**Results: elastic constant C12 and minimum optical phonon frequency of crystals that contain tungsten**

In the table, 7 crystals that contain tungsten are listed together with their elastic constant C12 and minimum optical phonon frequency, obtained from MACE-MPA-0 calculations performed in MACE.

```
crystal,structure,C12 (GPa),min. optical phonon at Γ (cm⁻¹)
TaNbWP3,P3m1,150.73,87.9
TaWMo2C4,P3m1,257.32,87.9
WMoSb2,P-3m1,86.04,20.2
VW4Si9Ge,I4mm,180.83,62.8
HfNbWC3,P3m1,200.76,61.8
NiW3,Fm-3m,246.79,99.5
ZrW4N5,I4/m,387.24,-54.8
```

No tendency linking the elastic constant C12 to the minimum optical phonon frequency could be identified from these data. In the table of phonon frequencies, negative values denote imaginary frequencies. Their presence indicates that the structure is not stable in this form. It cannot be concluded from these calculations that all of the crystals can be prepared, and some of them exist only on paper.